The table below lists the net spin moment per atom and formation energy of 6 crystals of space group Imm2. All values were calculated with PBE in the unnamed plane-wave code.

| crystal | net moment per atom (μB) | formation energy (eV/atom) |
|---|---|---|
| MnFe2Co | 2.03 | 0.0463 |
| ZrNb2Cr2N5 | 0.51 | -0.8751 |
| TiVO4 | 0.17 | -2.6594 |
| MnCoRu2 | 1.14 | 0.1735 |
| HfTiMoO6 | 0.22 | -2.5641 |
| Zn3Cu2O5 | 0.19 | -0.9595 |

Broadly speaking, the formation energy increases with the net spin moment per atom in this set, so that a larger net spin moment per atom generally means a higher formation energy. Not every crystal fits this picture. For MnFe2Co the net spin moment per atom is 2.03 μB, which is larger than the 1.14 μB of MnCoRu2, but for MnCoRu2 the formation energy is 0.1735 eV/atom, and that of MnFe2Co, 0.0463 eV/atom, is lower.